For 15 point defects in crystals that contain tellurium, the distance to the site's neighbours and change in volume per atom were computed at the Stillinger-Weber level with LAMMPS 22 Jul 2025. The values are given in the table.

<table>
<tr><th>crystal</th><th>crystal structure</th><th>defect</th><th>mean distance to neighbours (Å)</th><th>change in volume (%)</th></tr>
<tr><td>Zn5HgTeS5</td><td>P3m1</td><td>Cd-doped, cell of 36 atoms</td><td>2.506</td><td>1.32</td></tr>
<tr><td>Zn5Te4Se</td><td>R3m</td><td>Hg-doped, cell of 40 atoms</td><td>2.733</td><td>0.91</td></tr>
<tr><td>Zn2TeS</td><td>R3m</td><td>Se-doped, cell of 28 atoms</td><td>2.509</td><td>0.83</td></tr>
<tr><td>Cd4TeSe2S</td><td>P3m1</td><td>Hg-doped, cell of 32 atoms</td><td>2.613</td><td>0.10</td></tr>
<tr><td>Cd6TeSe5</td><td>R3</td><td>Hg-doped, cell of 24 atoms</td><td>2.666</td><td>0.08</td></tr>
<tr><td>Hg3Te2S</td><td>P3m1</td><td>Cd-doped, cell of 24 atoms</td><td>2.771</td><td>0.07</td></tr>
<tr><td>Zn3CdTeSe3</td><td>Pmm2</td><td>S-doped, cell of 32 atoms</td><td>2.466</td><td>-0.66</td></tr>
<tr><td>Zn3Cd2Te2Se3</td><td>R3m</td><td>S-doped, cell of 30 atoms</td><td>2.432</td><td>-0.81</td></tr>
<tr><td>ZnCd2Te2Se</td><td>P3m1</td><td>S-doped, cell of 24 atoms</td><td>2.586</td><td>-0.87</td></tr>
<tr><td>HgCdTe2</td><td>Cm</td><td>Zn-doped, cell of 36 atoms</td><td>2.676</td><td>-0.99</td></tr>
<tr><td>HgTe</td><td>zinc blende</td><td>Zn-doped, cell of 32 atoms</td><td>2.670</td><td>-1.06</td></tr>
<tr><td>Cd5Te4S</td><td>R3m</td><td>Se-doped, cell of 30 atoms</td><td>2.640</td><td>-1.34</td></tr>
<tr><td>CdHg2Te3</td><td>C222</td><td>Zn-doped, cell of 24 atoms</td><td>2.677</td><td>-1.41</td></tr>
<tr><td>Cd2HgTe2Se</td><td>P3m1</td><td>Zn-doped, cell of 24 atoms</td><td>2.616</td><td>-1.51</td></tr>
<tr><td>CdHg4Te5</td><td>R3m</td><td>S-doped, cell of 30 atoms</td><td>2.581</td><td>-1.94</td></tr>
</table>

The distance to the site's neighbours ranged from 2.432 Å for S-doped Zn3Cd2Te2Se3 to 2.771 Å for Cd-doped Hg3Te2S. The values gave no indication of a clear link between the change in volume per atom and the distance to the site's neighbours.